For this table I ran SIESTA with revPBE on 7 films with (001) faces and took their surface energy, mean nearest-neighbour distance and band gap from the output.

```
crystal      crystal structure    film  surface energy (J/m²)  mean nearest-neighbour distance (Å)  band gap (eV)
AuSn4(001)                Ccce   6.7 Å                   0.43                                 2.78           0.00
Sr2VO4(001)             I4/mmm  19.2 Å                   0.61                                 2.14           0.00
Ti2N(001)               rutile   4.5 Å                   2.57                                 1.98           0.00
PdSn4(001)                Ccce   9.8 Å                   0.57                                 2.75           0.00
NaBiO2(001)               C2/c   7.2 Å                   0.31                                 2.28           1.34
TiO2(001)               rutile   5.9 Å                   0.72                                 1.80           2.68
HfO2(001)               rutile   8.1 Å                   1.86                                 2.02           3.28
```

There is a loose tendency for crystals with a higher surface energy to have a smaller mean nearest-neighbour distance. Compare AuSn4(001) with NaBiO2(001). The surface energy of AuSn4(001) is 0.43 J/m², that of NaBiO2(001) 0.31 J/m², but the mean nearest-neighbour distance of AuSn4(001), 2.78 Å, is larger than that of NaBiO2(001), 2.28 Å. Ti2N(001) comes out on top in surface energy at 2.57 J/m², while NaBiO2(001) sits at the bottom with 0.31 J/m².